Crystals of space group R-3m: elastic constant C33, elastic constant C44 and heat capacity at 300 K

Calculated values of elastic constant C33, elastic constant C44 and heat capacity at 300 K are given below for 16 crystals of space group R-3m. All calculations used PBEsol and were run in Quantum ESPRESSO.

| crystal | C33 (GPa) | C44 (GPa) | isobaric heat capacity at 300 K (J/(K·mol of atoms)) |
|---|---|---|---|
| NaHF2 | 94.8 | 6 | 17.69 |
| MgGeN2 | 432.5 | 131 | 18.51 |
| CuRhO2 | 424.0 | 27 | 18.67 |
| NaRhO2 | 162.7 | 57 | 19.74 |
| KScO2 | 207.2 | 49 | 21.01 |
| NaInO2 | 146.8 | 44 | 21.40 |
| Al2PN | 317.5 | 78 | 21.69 |
| Ca2NCl | 112.9 | 36 | 22.61 |
| Ba2CuIO2 | 65.7 | 14 | 22.72 |
| Ca2PI | 57.2 | 21 | 24.12 |
| YTlS2 | 90.7 | 31 | 24.18 |
| CsLaS2 | 68.2 | 21 | 24.27 |
| InTlS2 | 84.6 | 27 | 24.41 |
| NaYSe2 | 58.3 | 23 | 24.56 |
| YTlSe2 | 78.5 | 31 | 24.88 |
| YTlTe2 | 60.6 | 32 | 25.11 |

Crystals whose elastic constant C33 is higher mostly show a lower heat capacity at 300 K. Compare Al2PN with NaHF2: elastic constant C33 317.5 GPa against 94.8 GPa, heat capacity at 300 K 21.69 J/(K·mol of atoms) against 17.69 J/(K·mol of atoms). Here the higher elastic constant C33 comes with a higher heat capacity at 300 K, contrary to the tendency. The series YTlS2 24.18 J/(K·mol of atoms), YTlSe2 24.88 J/(K·mol of atoms), YTlTe2 25.11 J/(K·mol of atoms) moves one element down its group, and the heat capacity at 300 K rises throughout.